The distance to the site's neighbours, change in volume per atom and substitution energy of 11 point defects in crystals that contain selenium are given below. These values come from calculations with PET-OMat-S in UPET.

| crystal | crystal structure | defect | mean distance to neighbours (Å) | change in volume (%) | substitution energy (eV) |
|---|---|---|---|---|---|
| EuY2Se4 | I-42d | Sr-doped, cell of 28 atoms | 3.161 | 1.85 | -0.07 |
| BaMgSe2 | R-3m | As-doped, cell of 28 atoms | 2.811 | 0.37 | 2.39 |
| NiCu2SnSe4 | I-4 | Bi-doped, cell of 32 atoms | 2.794 | 0.87 | 0.66 |
| ZnCu2SiSe4 | Pmn2_1 | Cd-doped, cell of 32 atoms | 2.675 | 1.48 | 0.18 |
| NaPt2Se3 | P6_3mc | Br-doped, cell of 24 atoms | 2.668 | 0.71 | 0.56 |
| MgZnSeS | P3m1 | Sb-doped, cell of 48 atoms | 2.565 | 2.11 | 2.49 |
| MgSe | zinc blende | W-doped, cell of 54 atoms | 2.550 | -0.09 | 5.76 |
| CuPSe | Pnma | Zn-doped, cell of 24 atoms | 2.458 | 1.50 | -0.28 |
| Cr2CuSe4 | spinel | Ga-doped, cell of 28 atoms | 2.454 | 2.19 | -0.79 |
| La3CuGeSe7 | P6_3 | As-doped, cell of 24 atoms | 2.353 | -0.08 | 1.88 |
| Bi2SeO2 | I4/mmm | Ta-doped, cell of 25 atoms | 1.950 | 4.95 | -2.08 |

Look at the column for the change in volume per atom. Its largest entry, 4.95 %, is that of Ta-doped Bi2SeO2. Its smallest entry, -0.09 %, is that of W-doped MgSe. The substitution energy and the change in volume per atom are roughly opposed here. A higher substitution energy generally comes with a smaller change in volume per atom. Sb-doped MgZnSeS and Br-doped NaPt2Se3 run against this tendency. Although Sb-doped MgZnSeS has the higher substitution energy (2.49 eV, compared with 0.56 eV for Br-doped NaPt2Se3), its change in volume per atom of 2.11 % is larger than the 0.71 % of Br-doped NaPt2Se3.

All defects here carry no charge. The energies refer to exchange of atoms with the pure elements.